# Minimum optical phonon frequency and formation energy for crystals of space group I-4m2

I computed minimum optical phonon frequency and formation energy for 14 crystals of space group I-4m2 with PET-OMat-S, using UPET. The results are in the table.

```
crystal     min. optical phonon at Γ (cm⁻¹)  formation energy (eV/atom)
YSc2InN4                                117                     −1.3118
LaMnRuSi2                               135                     −0.7172
Al2InAsN2                               123                     −0.4021
YSc2AlN4                               −211                     −1.5437
SiGe4                                    64                      0.0133
GaGeBiTe4                              −107                     −0.0232
Si3SnC2                                  43                      0.1808
NbMnC                                   150                     −0.0835
Si2Ge                                   103                      0.0184
Zn5TeSe2S2                               47                     −0.6800
LaMg2TaN4                              −223                     −0.9855
ScGeSbSe4                              −123                     −0.6616
SrZnPdGe2                                45                     −0.5507
Mg2NbBiN4                              −254                     −0.3590
```

The formation energy ranges from −1.5437 eV/atom for YSc2AlN4 to 0.1808 eV/atom for Si3SnC2. There is no obvious link between the minimum optical phonon frequency and the formation energy in these data. Reading the table: a minus sign marks an imaginary frequency. I treat that as a sign that this form of the structure is unstable.